## Results for point defects in crystals that contain oxygen: maximum atomic spin moment and maximum gap near the Fermi level

The table lists the maximum atomic spin moment and maximum gap near the Fermi level of 13 point defects in crystals that contain oxygen, calculated with PBE0 in the unnamed code. The geometries used here came from an earlier relaxation with r2SCAN.

```
crystal	crystal structure	defect	max. spin moment of an atom (μB)	max. gap near the Fermi level (eV)
LiCoO2	R-3m	Co vacancy, cell of 27 atoms	0.288	2.0
ZrO2	Pca2_1	Zr vacancy, cell of 23 atoms	0.877	2.5
Ba3MoO6	C2/m	P-doped, cell of 30 atoms	0.513	2.4
NaLaZr2O6	Imm2	Na-on-La antisite, cell of 40 atoms	0.671	4.4
ZrHf3O8	I-42m	Hf vacancy (site 2 of 2), cell of 47 atoms	0.790	3.2
Na2NiO2	Immm	Cu-doped, cell of 35 atoms	0.686	3.9
Y2Si2O7	P2_1/m	Ba-doped, cell of 44 atoms	0.400	5.1
MgSiO3	R3c	Mg vacancy, cell of 39 atoms	0.298	6.3
WMoO6	P4cc	N-doped, cell of 32 atoms	0.644	1.2
InBO3	R-3c	In vacancy, cell of 39 atoms	0.246	3.6
YAlO3	R32	Y interstitial, cell of 41 atoms	0.131	3.1
ScInSi2O7	C2	Zn-doped, cell of 44 atoms	0.220	5.1
Sr2ZrTiO6	I4/m	Sr vacancy, cell of 39 atoms	0.134	3.9
```

In this set, the maximum gap near the Fermi level did not follow the maximum atomic spin moment in any recognisable pattern. The maximum gap near the Fermi level ranged from 1.2 eV for N-doped WMoO6 to 6.3 eV for the Mg vacancy in MgSiO3.